### Table of crystals of space group P1 that contain selenium with lattice parameter c, band gap and lattice parameter b

This table covers 6 crystals of space group P1 that contain selenium. It shows the lattice parameter c, band gap and lattice parameter b of each. The values were computed with LDA, using GPAW 26.7.0.

```
crystal,c (Å),band gap (eV),b (Å)
Si3GeSe4S4,7.82,1.612,5.963
ZnBeTeSe,6.82,1.600,6.793
GeSeS,7.73,1.306,6.113
SiGe3Se4S4,7.81,1.279,6.062
Bi4Sb4Te10SeS,10.15,0.173,8.458
ZnCu2GeTe2Se2,6.93,0.000,5.703
```

Of all crystals here, Bi4Sb4Te10SeS has the largest lattice parameter c. Its value is 10.15 Å. The smallest lattice parameter c is that of ZnBeTeSe, at 6.82 Å. Knowing the lattice parameter c does not help to predict the lattice parameter b for these crystals.

These results do not tell us whether every crystal here can be made. Some of them exist only on paper.